The values in the table are not measured but calculated: in-plane Young's modulus and band gap for 9 sheets that contain sulfur, obtained with r2SCAN+D3(BJ)-ATM in the unnamed code.

| crystal | in-plane Young's modulus (N/m) | band gap (eV) |
|---|---|---|
| SnTeS | 32.8 | 0.000 |
| TiTeS | 59.6 | 0.000 |
| HfTeS | 66.8 | 0.227 |
| MoTeS | 103.0 | 0.242 |
| SnS2 | 76.0 | 1.969 |
| Al2H2SO3 | 174.5 | 2.099 |
| Al2H2S3O | 63.0 | 2.391 |
| AlHS2 | 86.7 | 2.409 |
| AlHSO | 158.3 | 4.075 |

On the whole, a larger band gap goes with a higher in-plane Young's modulus in this table. A case that runs against it is Al2H2S3O, whose band gap of 2.391 eV exceeds the 0.242 eV of MoTeS, while its in-plane Young's modulus of 63.0 N/m is lower than the value for MoTeS, 103.0 N/m. Comparing AlHS2 with Al2H2SO3 gives a further exception. With a band gap of 2.409 eV, AlHS2 lies above Al2H2SO3 at 2.099 eV, so AlHS2 has the larger band gap. Even so, its in-plane Young's modulus of 86.7 N/m is lower than the 174.5 N/m found for Al2H2SO3. Of the crystals in the table, 4 contain tellurium. Their mean band gap is 0.117 eV, compared with 2.589 eV for all the others.